### Table of width of the top valence band and volume per atom for crystals of two elements

The width of the top valence band and volume per atom of 10 crystals of two elements were calculated with PBE in the unnamed plane-wave code and are tabulated below.

| crystal | structure | top valence band width (eV) | volume per atom (Å³) |
|---|---|---|---|
| BaS | zinc blende | 0.67 | 43.5 |
| RbBr | rock salt | 0.33 | 43.2 |
| CsCl | CsCl type | 0.95 | 37.2 |
| AgI | wurtzite | 1.22 | 36.4 |
| MgTe | zinc blende | 1.39 | 34.5 |
| YP | zinc blende | 0.81 | 31.1 |
| SrCl2 | fluorite | 1.01 | 29.1 |
| InP | zinc blende | 2.69 | 26.5 |
| GaN | Pm-3n | 1.49 | 14.4 |
| BeO | wurtzite | 2.38 | 7.0 |

Width of the top valence band and volume per atom tend to move in opposite directions, a larger width of the top valence band mostly going with a smaller volume per atom. The tendency does not hold for AgI and YP: the width of the top valence band of AgI is larger (1.22 eV against 0.81 eV), while its volume per atom is larger (36.4 Å³ against 31.1 Å³). InP has the largest width of the top valence band in the table, at 2.69 eV, and RbBr the smallest, at 0.33 eV.